For 7 point defects in crystals that contain zinc, the substitution energy and maximum gap near the Fermi level were calculated at the PBE level in ABINIT 10.8.3. The results are tabulated below.

```
crystal,crystal structure,defect,substitution energy (eV),max. gap near the Fermi level (eV)
ZnSnO3,R3c,"Ga-doped, cell of 40 atoms",-0.37,0.89
Mg2ZnO3,Immm,"Ga-doped, cell of 30 atoms",1.31,2.35
ZnCdTe2,R3m,"Ag-doped, cell of 28 atoms",1.11,0.70
MgZn2O3,Cm,"Ga-doped, cell of 36 atoms",-0.10,1.27
Mg3Zn5O8,Imm2,"Bi-doped, cell of 32 atoms",5.20,1.61
Zn3CdO4,P3m1,"Li-doped, cell of 32 atoms",0.36,0.58
Zn2HgS3,P6_3mc,"Al-doped, cell of 36 atoms",-1.49,0.45
```

A larger maximum gap near the Fermi level mostly went together with a higher substitution energy. Against the tendency, Ga-doped ZnSnO3 shows a larger maximum gap near the Fermi level than Li-doped Zn3CdO4 (0.89 eV vs. 0.58 eV), while its substitution energy is lower (−0.37 eV vs. 0.36 eV). Each defect was neutral, and the pure elements served as the reservoir for exchanged atoms in the energies.